### Calculated maximum atomic spin moment and maximum gap near the Fermi level of point defects in crystals that contain oxygen

Here are the calculated maximum atomic spin moment and maximum gap near the Fermi level of 10 point defects in crystals that contain oxygen. Method: PBEsol, run in VASP. The relaxed structures come from PBE.

```
crystal,crystal structure,defect,max. spin moment of an atom (μB),max. gap near the Fermi level (eV)
YScSi2O7,C2,"Ga-doped, cell of 33 atoms",0.30,4.57
ZrHfSi2O8,I-4m2,"Si vacancy (site 2 of 2), cell of 35 atoms",0.69,3.67
Zr2SiGeO8,I-4,"Ta-doped, cell of 24 atoms",0.67,3.21
ZrHfO4,P-4m2,12.5% F,0.26,3.12
Sr5ZrTi4O15,R-3m,"Ti vacancy (site 2 of 2), cell of 24 atoms",0.45,2.25
TiO2,P3_121,"P-doped, cell of 27 atoms",0.33,0.82
ZrHfTi2O8,Pmm2,"P-doped, cell of 24 atoms",0.34,0.68
GeO2,P4_2/mnm,"P-doped, cell of 24 atoms",0.38,0.43
Li2PdO2,Immm,"F-doped, cell of 45 atoms",0.29,0.30
NiO,R-3m,"Cu-doped, cell of 28 atoms",1.29,0.26
```

Ga-doped YScSi2O7 has the largest maximum gap near the Fermi level, at 4.57 eV. Cu-doped NiO has the smallest maximum gap near the Fermi level, at 0.26 eV. Knowing the maximum atomic spin moment of a crystal here does not tell much about its maximum gap near the Fermi level.